Point defects in crystals that contain germanium: distance to the site's neighbours, change in volume per atom and density of states near the Fermi level

We list below the distance to the site's neighbours, change in volume per atom and density of states near the Fermi level of 16 point defects in crystals that contain germanium. None of these numbers is measured: all come from PBEsol calculations run in VASP 6.6.1.

```
crystal     crystal structure                      defect  mean distance to neighbours (Å)  change in volume (%)  DOS within 0.4 eV of the Fermi level (states/eV per atom)
Si5Ge2C3                I-4m2                      20% In                           2.1929                 7.165                                                      0.159
CoNiSi2Ge2                R3m  Al-doped, cell of 24 atoms                           2.5358                 4.773                                                      0.344
Si3Ge2SnC2               Pmm2   P-doped, cell of 32 atoms                           2.2967                 4.118                                                      0.283
SiGeSn2                  Pmm2                    12.5% Sb                           2.7599                 1.810                                                      0.146
Zr5Ge3               P6_3/mcm                    8.33% Sn                           2.9926                 1.285                                                      0.541
CaPd2Ge2               I4/mmm  Sr-doped, cell of 25 atoms                           3.3112                 1.109                                                      0.521
W3Si5Ge                    Cm  As-doped, cell of 27 atoms                           2.6615                 0.886                                                      0.182
ZrTiSi2Ge2                 C2  As-doped, cell of 36 atoms                           2.9637                 0.371                                                      0.330
Ru5Si4Ge                 R-3m                    8.33% Al                           2.5616                 0.138                                                      0.172
GeSn                     R-3m                     7.14% P                           2.5686                 0.114                                                      0.123
SiGe2Sn                  P3m1  Ga-doped, cell of 36 atoms                           2.4899                 0.048                                                      0.108
Ti4AlGeC2               P-6m2  As-doped, cell of 32 atoms                           2.8790                −0.130                                                      0.404
Si5GeC4                    Cm   N-doped, cell of 30 atoms                           1.9388                −0.579                                                      0.136
Ge3Sn                  P6_3mc                    12.5% Al                           2.4764                −1.447                                                      0.120
PdIrGe                 P4/nmm  Ni-doped, cell of 24 atoms                           2.6806                −1.706                                                      0.661
GePb              zinc blende                      25% Al                           2.5164                −7.355                                                      0.312
```

Of all the crystals in the table, Si5Ge2C3 with 20% In has the largest change in volume per atom, 7.165 %, and GePb with 25% Al the smallest, −7.355 %. The change in volume per atom and the density of states near the Fermi level do not appear to be related in any clear way here. Splitting the table in two, we find a mean change in volume per atom of 2.081 % for the 9 crystals that contain silicon and of −1.161 % for the rest.